### The ionisation energy, band gap and electron affinity of films that contain silicon

Below you will find 10 films that contain silicon. Their ionisation energy, band gap and electron affinity were calculated with LDA, and Quantum ESPRESSO was the program used. For the geometry, the structures were taken as relaxed earlier with r2SCAN.

```json
[
  {"crystal": "SiGe(0001)", "crystal structure": "P-6m2", "film": "19.3 Å, H-capped", "ionisation energy (eV)": 4.4, "band gap (eV)": 0.4, "electron affinity (eV)": 3.938},
  {"crystal": "SiC(100)", "crystal structure": "C2/m", "film": "10.0 Å", "ionisation energy (eV)": 4.5, "band gap (eV)": 0.7, "electron affinity (eV)": 3.722},
  {"crystal": "Si3Sn(11-20)", "crystal structure": "P3m1", "film": "8.0 Å, H-capped", "ionisation energy (eV)": 4.9, "band gap (eV)": 1.4, "electron affinity (eV)": 3.484},
  {"crystal": "SiSn(11-20)", "crystal structure": "wurtzite", "film": "8.5 Å, H-capped", "ionisation energy (eV)": 4.9, "band gap (eV)": 1.4, "electron affinity (eV)": 3.485},
  {"crystal": "Si6GeC(11-20)", "crystal structure": "R3m", "film": "3.7 Å", "ionisation energy (eV)": 5.2, "band gap (eV)": 0.6, "electron affinity (eV)": 4.620},
  {"crystal": "AlSiP3(001)", "crystal structure": "Pnma", "film": "12.1 Å", "ionisation energy (eV)": 5.3, "band gap (eV)": 0.4, "electron affinity (eV)": 4.897},
  {"crystal": "LiInSi2O6(001)", "crystal structure": "C2/c", "film": "10.1 Å", "ionisation energy (eV)": 6.3, "band gap (eV)": 1.6, "electron affinity (eV)": 4.719},
  {"crystal": "SiO2(110)", "crystal structure": "C222_1", "film": "13.1 Å", "ionisation energy (eV)": 7.1, "band gap (eV)": 2.0, "electron affinity (eV)": 5.125},
  {"crystal": "SiGeO4(001)", "crystal structure": "P-42_1m", "film": "5.6 Å", "ionisation energy (eV)": 8.3, "band gap (eV)": 2.9, "electron affinity (eV)": 5.361},
  {"crystal": "SnSiO4(010)", "crystal structure": "P2_12_12", "film": "4.9 Å", "ionisation energy (eV)": 8.4, "band gap (eV)": 2.9, "electron affinity (eV)": 5.422}
]
```

- Here is another way to group the data. Taking only the 4 crystals that contain oxygen, the mean band gap is 2.4 eV. All the others give 0.8 eV.
- One trend stands out: when the ionisation energy is higher, the band gap is in most cases larger too.
- Looking closely, AlSiP3(001) and SiC(100) do not fit the pattern. The ionisation energy is 5.3 eV for AlSiP3(001) and 4.5 eV for SiC(100), while the band gap is 0.4 eV for AlSiP3(001) and 0.7 eV for SiC(100), so the band gap of AlSiP3(001) is smaller.